Using SIESTA 5.4.2 at the revPBE level, we computed the minimum direct gap and effective hole mass of 11 crystals that contain scandium. The table collects these results. Keep in mind that the geometries come from a PBE relaxation carried out beforehand. Unlike the other values, the mean atomic mass needs no calculation beyond the formula.

```
crystal              mean atomic mass (u)  minimum direct gap (eV)  hole mass (mₑ)
Sc2AlN3 (C2/m)                       26.5                     1.01             0.4
LaSc2In2N5 (R3m)                     52.8                     1.30             0.6
YSc4GaN6 (C2)                        35.2                     1.36             0.4
YSc4InN6 (C2)                        39.0                     1.48             0.5
YSc2In2N5 (R3m)                      47.8                     1.79             0.4
Y2ScBN4 (Cm)                         36.2                     1.84             1.8
Sc2AlIn2N5 (R3m)                     41.7                     2.10             0.7
Sc2Zn2O5 (P6_3/mmc)                  33.4                     2.72             0.9
LaScAl2O6 (P-3m1)                    33.4                     3.90             1.7
YScTa2O8 (C2)                        52.0                     3.93             2.1
ScAlGa2O6 (R3)                       30.7                     3.95             2.1
```

If we take only the 4 crystals that contain oxygen, we find a mean effective hole mass of 1.7 mₑ, compared with 0.7 mₑ for all others. Compare the effective hole mass with the minimum direct gap: where one is larger, the other is usually larger too. Compare LaSc2In2N5 with YSc2In2N5. Although LaSc2In2N5 has the larger effective hole mass of the two (0.6 mₑ against 0.4 mₑ), its minimum direct gap of 1.30 eV is smaller than the 1.79 eV of YSc2In2N5.